## Computed outward shift of the neighbours, gap between filled and empty levels and maximum shift of a host atom for hafnium vacancies

Using PBE+D3(BJ) as implemented in the unnamed plane-wave code, we computed the outward shift of the neighbours, gap between filled and empty levels and maximum shift of a host atom of 6 hafnium vacancies. The table below summarizes these values.

| crystal | crystal structure | defect | mean outward shift of neighbours (Å) | gap between filled and empty levels (eV) | max. shift of a host atom (Å) |
|---|---|---|---|---|---|
| HfSeS | P3m1 | Hf vacancy, +1.5% biaxial strain in the (0001) plane, cell of 26 atoms | 0.208 | 1.2 | 0.968 |
| ZrHf2S6 | C2/m | Hf vacancy, cell of 26 atoms | -0.036 | 1.0 | 0.899 |
| ZrHf3Se3S5 | Cm | Hf vacancy (next to 4 S and 2 Se), cell of 23 atoms | 0.021 | 0.6 | 0.913 |
| HfNCl | R-3m | Hf vacancy, +1.6% biaxial strain in the (0001) plane, cell of 23 atoms | 0.148 | 0.3 | 0.178 |
| HfTe5 | Cmcm | Hf vacancy, cell of 35 atoms | -0.154 | 0.0 | 0.642 |
| Hf3Se5S | Cm | Hf vacancy (next to 1 S and 5 Se), cell of 26 atoms | -0.051 | 0.0 | 0.210 |

Crystals with a larger maximum shift of a host atom tend to have a larger gap between filled and empty levels as well. The trend does not hold for the Hf vacancy in HfTe5 and the Hf vacancy in HfNCl. Although the maximum shift of a host atom of the Hf vacancy in HfTe5, 0.642 Å, is larger than that of the Hf vacancy in HfNCl, 0.178 Å, its gap between filled and empty levels is smaller, at 0.0 eV against 0.3 eV.